Crystals that contain antimony: volumes per atom

The table below gives the volumes per atom of 11 crystals that contain antimony, calculated with LDA in CP2K. Of the quantities tabulated, only the mean atomic mass is obtained from the formula rather than calculated.

| crystal | structure | volume per atom (Å³) | mean atomic mass (u) |
|---|---|---|---|
| Al2InBSb4 | R3m | 26.95 | 83.33 |
| SnSb2Te4 | R-3m | 31.14 | 124.66 |
| BiSbTe2S | R3m | 29.31 | 123.60 |
| Al2Ga3SbAs4 | R3m | 23.37 | 68.46 |
| AlInBSb3 | Cm | 25.80 | 86.32 |
| AgSbO3 | R-3 | 13.35 | 55.53 |
| GeBi2Sb2Te7 | P3m1 | 31.03 | 135.61 |
| In10SbAs6P3 | P1 | 27.37 | 90.62 |
| InAlSb2 | R3m | 30.96 | 96.33 |
| Al2InSb2As | Cm | 27.82 | 81.20 |
| Ga2SbAs | Pmn2_1 | 24.94 | 84.03 |

Of the crystals listed, SnSb2Te4 has the largest volume per atom, at 31.14 Å³, and AgSbO3 the smallest volume per atom, at 13.35 Å³. Crystals with a higher mean atomic mass tend, on the whole, to have a larger volume per atom as well. AlInBSb3 and Al2InSb2As illustrate an exception: the mean atomic mass of AlInBSb3 (86.32 u) is higher than that of Al2InSb2As (81.20 u), but the volume per atom of AlInBSb3 (25.80 Å³) is smaller than that of Al2InSb2As (27.82 Å³). Splitting the table, the 3 entries that contain tellurium average 30.49 Å³ in volume per atom, compared with 25.07 Å³ for the others.